Computed values of density of states near the Fermi level and work function for films that contain mercury

The following table contains density of states near the Fermi level and work function for 7 films that contain mercury. The values were calculated with GPAW at the LDA level. The geometries used here had been relaxed with PBEsol.

```
crystal,crystal structure,film,DOS within 0.2 eV of the Fermi level (states/eV per atom),work function (eV)
In2HgTe3(110),–,"13 Å, Hg at the surface",0.31,4.82
K2AuHg3(110),–,"9 Å, Au at the surface",0.35,3.45
LiAu2Hg(0001),–,"7 Å, Au at the surface",0.35,4.62
Y3CdHg2Pt3(110),–,"8 Å, Hg at the surface",0.64,4.11
Ca2CdHg(110),–,"10 Å, Cd at the surface",0.77,3.43
BaHg(110),CsCl type,17.3 Å,0.81,2.81
Ca2MgHg(110),–,"10 Å, Mg at the surface",0.81,3.36
```

A close match in the work function is found between K2AuHg3(110) and Ca2CdHg(110) (3.45 eV and 3.43 eV). Their densities of states near the Fermi level, 0.35 states/eV per atom and 0.77 states/eV per atom, are clearly apart. Crystals with a larger work function tend to have a lower density of states near the Fermi level. An exception is formed by Y3CdHg2Pt3(110) and K2AuHg3(110): the work function of Y3CdHg2Pt3(110) (4.11 eV) is larger than that of K2AuHg3(110) (3.45 eV), yet its density of states near the Fermi level (0.64 states/eV per atom) is higher than that of K2AuHg3(110) (0.35 states/eV per atom).